### Table of change in volume per atom and maximum gap near the Fermi level: silicon-doped crystals

For this table we calculated the change in volume per atom and maximum gap near the Fermi level of 8 silicon-doped crystals, using r2SCAN+D3(BJ) as implemented in VASP.

| crystal | crystal structure | defect | change in volume (%) | max. gap near the Fermi level (eV) |
|---|---|---|---|---|
| Sb2S3 | Pnma | Si-doped, cell of 40 atoms | -0.78 | 0.805 |
| BiBr3 | C2/m | Si-doped, cell of 32 atoms | -2.41 | 1.474 |
| GeS2 | P4_2/nmc | Si-doped, cell of 24 atoms | -0.84 | 1.584 |
| In2TeSe | P6_3mc | Si-doped, cell of 32 atoms | -1.33 | 0.254 |
| Bi4As2Se3 | P-3m1 | Si-doped, cell of 36 atoms | -1.41 | 0.452 |
| Al2PN | R3m | Si-doped, cell of 28 atoms | 4.42 | 0.459 |
| GaSe | P6_3/mmc | Si-doped, cell of 32 atoms | -0.64 | 1.047 |
| Sb2TeSe2 | R-3m | Si-doped, cell of 35 atoms | -2.22 | 0.417 |

At the upper end of the change in volume per atom range is Si-doped Al2PN, with 4.42 %. At the lower end is Si-doped BiBr3, with -2.41 %. Knowing the maximum gap near the Fermi level of a crystal here tells you little about its change in volume per atom.